### Distance to the site's neighbours and change in volume per atom across point defects in crystals that contain sulfur

The table covers 8 point defects in crystals that contain sulfur. Each row gives the distance to the site's neighbours and change in volume per atom as calculated with rev-vdW-DF2 in VASP.

| crystal | crystal structure | defect | mean distance to neighbours (Å) | change in volume (%) |
|---|---|---|---|---|
| WS2 | P6_3/mmc | Sb-doped, cell of 24 atoms | 2.788 | 2.94 |
| Pd2Se3S | P2_1 | I-doped, cell of 24 atoms | 2.732 | 2.08 |
| Ga2In2Te3S | P3m1 | Pb-doped, cell of 32 atoms | 2.993 | 0.56 |
| TaNbTe2SeS | P3m1 | P-doped, cell of 36 atoms | 2.456 | 0.32 |
| W4Te5S3 | Cm | 10% Sb | 2.785 | -0.29 |
| Mo2TeSeS2 | P3m1 | As-doped, cell of 24 atoms | 2.558 | -1.09 |
| WSeS | P-3m1 | P-doped, cell of 24 atoms | 2.435 | -1.35 |
| HgS | P3_221 | P-doped, cell of 24 atoms | 2.441 | -1.40 |

There is a tendency for the change in volume per atom to be larger where the distance to the site's neighbours is larger. The trend breaks for Pb-doped Ga2In2Te3S and Sb-doped WS2. Although Pb-doped Ga2In2Te3S has the larger distance to the site's neighbours of the two (2.993 Å and 2.788 Å), its change in volume per atom is smaller, at 0.56 % against 2.94 %. A close match in distance to the site's neighbours does not mean a close change in volume per atom. Sb-doped WS2 and W4Te5S3 with 10% Sb have 2.788 Å and 2.785 Å, but 2.94 % and -0.29 %. The extremes of the change in volume per atom are Sb-doped WS2 at 2.94 % and P-doped HgS at -1.40 %.